A look at lattice parameter a and lattice parameter b in crystals of space group P2_1 that contain antimony

For 10 crystals of space group P2_1 that contain antimony, the lattice parameter a and lattice parameter b listed here come from calculations with PBEsol, carried out in VASP.

| crystal | a (Å) | b (Å) |
|---|---|---|
| Pd2Sb2TeSe | 6.425 | 6.43 |
| Pd2Sb2PI | 6.378 | 6.34 |
| Pd2Sb2PBr | 6.298 | 6.25 |
| RhIrSb2Se2 | 6.176 | 6.18 |
| Pt2Sb2PCl | 6.284 | 6.12 |
| Al2GaInSbAs3 | 5.896 | 5.89 |
| Fe2SbAsS2 | 5.823 | 5.73 |
| InNi2Sb | 4.928 | 5.09 |
| Pt2SbN3 | 5.850 | 4.99 |
| InCo2Sb | 4.936 | 4.92 |

The largest lattice parameter b in the table belongs to Pd2Sb2TeSe, at 6.43 Å, while InCo2Sb sits at the other end with 4.92 Å. In most cases, the crystals with the larger lattice parameter b are also the ones with the larger lattice parameter a. Not every crystal follows suit. Although RhIrSb2Se2 exceeds Pt2Sb2PCl in lattice parameter b, with 6.18 Å against 6.12 Å, its lattice parameter a of 6.176 Å is smaller than that of Pt2Sb2PCl, which is 6.284 Å. Averaged over the 3 crystals that contain palladium, the lattice parameter b comes to 6.34 Å. The remaining crystals average 5.56 Å.